Listed here are 14 crystals of two elements with their density and volume per atom. These are calculated values, obtained with rSCAN in VASP, not measurements. Unlike the other columns, the mean atomic mass was not calculated but simply taken from the formula.

```
crystal    structure  density (g/cm³)  volume per atom (Å³)  mean atomic mass (u)
PbSe       rock salt              8.0                  29.5                   143
PbTe       rock salt              7.9                  35.0                   167
LaAg       CsCl type              7.4                  27.7                   123
TbS        rock salt              7.4                  21.5                    95
TiCd          P4/nmm              7.1                  18.8                    80
CoO        CsCl type              7.0                   8.9                    37
CrN          WC type              6.9                   8.0                    33
GaN         wurtzite              6.1                  11.4                    42
SnSe2      CdI2 type              5.5                  27.6                    92
BeTe     zinc blende              5.0                  22.6                    68
InP      zinc blende              4.7                  25.7                    73
MnO      zinc blende              4.3                  13.5                    35
SiO2          rutile              4.3                   7.8                    20
ZnS         wurtzite              4.1                  19.5                    49
```

Broadly, the density follows the mean atomic mass: a higher mean atomic mass mostly goes with a higher density. Compare InP with CoO: the mean atomic mass of InP is higher (73 u against 37 u), while its density is lower (4.7 g/cm³ against 7.0 g/cm³). This runs against the tendency. InP is less dense than CoO even though its atoms are heavier. The reason is that they take up more room, 25.7 Å³ per atom against 8.9 Å³, and density is the mean atomic mass divided by the volume per atom. The density ranges from 4.1 g/cm³ for ZnS to 8.0 g/cm³ for PbSe.